Crystals that contain gallium: band gap and mean nearest-neighbour distance

Here are 12 crystals that contain gallium. For each I give the band gap and mean nearest-neighbour distance as I calculated them at the r2SCAN level with GPAW.

```
crystal   structure  band gap (eV)  mean nearest-neighbour distance (Å)
BaGa3Sn2      P-3m1          0.000                               2.9448
GaInSb2        C222          0.000                               2.8879
MnGaPt2     Heusler          0.000                               2.6837
Ga2InAu2   P6_3/mmc          0.000                               2.6691
AlGaTe3        C2/m          0.000                               2.6582
LaGa3Cu        I4mm          0.000                               2.5841
NaGaSe2       I-42d          2.393                               2.5341
Ga2InAs3       Imm2          0.535                               2.4843
Ga4As3P       P-43m          1.262                               2.4175
GaBAs2        P-4m2          0.758                               2.2191
GaAl3N4       Pm-3m          2.483                               2.0513
AlGa2N3       I-4m2          2.910                               1.9294
```

As far as I can see, band gap tends to drop as mean nearest-neighbour distance rises in this set. One case that goes against this is NaGaSe2 and GaBAs2: NaGaSe2 has the larger mean nearest-neighbour distance of the two (2.5341 Å against 2.2191 Å), yet its band gap of 2.393 eV is larger than the 0.758 eV of GaBAs2.